Crystals of space group Pmma that contain tin: density and lattice parameter b

The table below lists the density and lattice parameter b of 10 crystals of space group Pmma that contain tin, calculated with PET-OMat-S in UPET 0.3.1.

```
crystal   density (g/cm³)  b (Å)
CoAuSn2              10.1   4.02
CuAuSn2               9.5   4.28
Ni3AuSn4              9.3   4.00
Cu3AuSn4              8.7   4.22
SnPbTe2               6.9   4.52
SnPb                  6.8   4.84
SnC                   5.8   3.56
GeSn                  5.3   4.41
SiSn                  4.4   4.30
Si4GeSn               3.6   4.03
```

The lattice parameter b ranges from 3.56 Å for SnC up to 4.84 Å for SnPb. In this table, density and lattice parameter b show no clear relation.